### Table: distance to the site's neighbours and maximum atomic spin moment for point defects in crystals that contain scandium

For 11 point defects in crystals that contain scandium we calculated the distance to the site's neighbours and maximum atomic spin moment with r2SCAN in the unnamed code, and the results are in the table below.

| crystal | crystal structure | defect | mean distance to neighbours (Å) | max. spin moment of an atom (μB) |
|---|---|---|---|---|
| ScGaCu2O4 | P-3m1 | Cd-doped, cell of 32 atoms | 2.24 | 0.1 |
| ScAlIn2N4 | P-42m | Hg-doped, cell of 32 atoms | 2.30 | 0.1 |
| Sc3GaO6 | R-3 | Cd-doped, cell of 40 atoms | 2.22 | 0.1 |
| ScInCu2O4 | P-3m1 | Zn-doped, −1% biaxial strain in the (0001) plane, cell of 32 atoms | 2.13 | 0.1 |
| ScVO4 | I4_1/a | Mn-doped, cell of 24 atoms | 1.70 | 1.6 |
| ScN | zinc blende | Cd-doped, cell of 32 atoms | 2.27 | 0.1 |
| ScInSi2O7 | C2 | Zn-doped, cell of 44 atoms | 2.16 | 0.1 |
| BaSc2Se4O12 | P-1 | Bi-doped, cell of 38 atoms | 2.03 | 0.3 |
| Sc4C3 | I-43d | Mn-doped, cell of 28 atoms | 2.00 | 3.1 |
| Sc5Co4Ni | P4/mmm | Fe-doped, cell of 40 atoms | 2.74 | 2.2 |
| SrSc2O4 | Cmcm | K-doped, cell of 42 atoms | 2.61 | 0.4 |

For these crystals, knowing the distance to the site's neighbours tells you little about the maximum atomic spin moment. Bi-doped BaSc2Se4O12 and Mn-doped Sc4C3 are a good example that a similar distance to the site's neighbours does not mean a similar maximum atomic spin moment: 2.03 Å and 2.00 Å, but 0.3 μB and 3.1 μB. The largest distance to the site's neighbours in the table belongs to Fe-doped Sc5Co4Ni (2.74 Å), the smallest distance to the site's neighbours to Mn-doped ScVO4 (1.70 Å).